For 9 crystals that contain selenium, the following table gives the band gaps as calculated with LDA+SOC in GPAW. The structures used here come from an earlier relaxation with rev-vdW-DF2. We did not calculate the mean atomic mass. It is simply worked out from the chemical formula.

| crystal | structure | mean atomic mass (u) | band gap (eV) |
|---|---|---|---|
| TaWSe4 | P-6m2 | 113.45 | 0.000 |
| WMo3Te5Se3 | P3m1 | 112.22 | 0.152 |
| MoTeSe | P6_3mc | 100.84 | 0.620 |
| NbReSe3S | P3m1 | 91.35 | 0.000 |
| WMo3Se7S | P3m1 | 88.05 | 0.653 |
| ScGe2SbSe5 | P3m1 | 78.54 | 0.352 |
| Ga2Ge2Se5 | P-3m1 | 75.51 | 0.000 |
| Al2CuGeSe5 | P3m1 | 65.00 | 0.000 |
| Ge2SeS | Amm2 | 64.07 | 0.358 |

Taking the 3 crystals that contain molybdenum on their own, their band gap averages 0.475 eV. For the remaining crystals the mean is 0.118 eV. For these crystals, the band gap and the mean atomic mass appear to vary independently of each other.